**Point defects in crystals that contain selenium: density of states near the Fermi level, substitution energy and change in volume per atom**

We calculated the density of states near the Fermi level, substitution energy and change in volume per atom of 13 point defects in crystals that contain selenium. The method was rVV10, and the program was the unnamed code.

```
crystal      crystal structure                      defect  DOS within 0.4 eV of the Fermi level (states/eV per atom)  substitution energy (eV)  change in volume (%)
VSe2                 CdI2 type  Br-doped, cell of 27 atoms                                                      0.691                    −0.772                  0.20
TaSe2                    P-6m2   S-doped, cell of 36 atoms                                                      0.690                    −0.618                 −0.46
TiMo3Te2Se6               Imm2   P-doped, cell of 24 atoms                                                      0.535                     0.975                 −0.07
Bi3Se4                    R-3m  Br-doped, cell of 28 atoms                                                      0.458                    −0.003                  1.04
NbWSe3S                   Pmm2  Sb-doped, cell of 24 atoms                                                      0.426                     4.385                  3.41
NbWSeS3                     Cm  Br-doped, cell of 24 atoms                                                      0.424                    −0.608                 −0.16
TiSe2                CdI2 type  Te-doped, cell of 27 atoms                                                      0.382                     3.846                  3.57
VWTe2Se2                 P-6m2   S-doped, cell of 24 atoms                                                      0.328                    −0.507                 −0.83
Cd2SeS                  P4/nmm  As-doped, cell of 32 atoms                                                      0.318                     1.996                  0.86
TaNbPdSe6                   Cm  Sb-doped, cell of 45 atoms                                                      0.279                     1.412                  0.39
TaPt3Se4S4                P3m1  Te-doped, cell of 36 atoms                                                      0.275                     1.150                  1.45
Pt5Se8S2                    Cm  Bi-doped, cell of 30 atoms                                                      0.270                     1.031                  3.17
Nb2PdSe2S4                C2/m  Al-doped, cell of 45 atoms                                                      0.188                    −0.572                  0.46
```

Crystals with a higher substitution energy tend to have a larger change in volume per atom. The trend is not strict. S-doped VWTe2Se2 and Br-doped VSe2 run against this trend. S-doped VWTe2Se2 has the higher substitution energy (−0.507 eV against −0.772 eV). Yet its change in volume per atom is smaller, at −0.83 % against 0.20 %. The change in volume per atom of Te-doped TiSe2 is the largest in this set, at 3.57 %. At the other end, S-doped VWTe2Se2 has a change in volume per atom of −0.83 %. The defect energies refer to neutral defects. Atoms are taken from or given to the pure elements.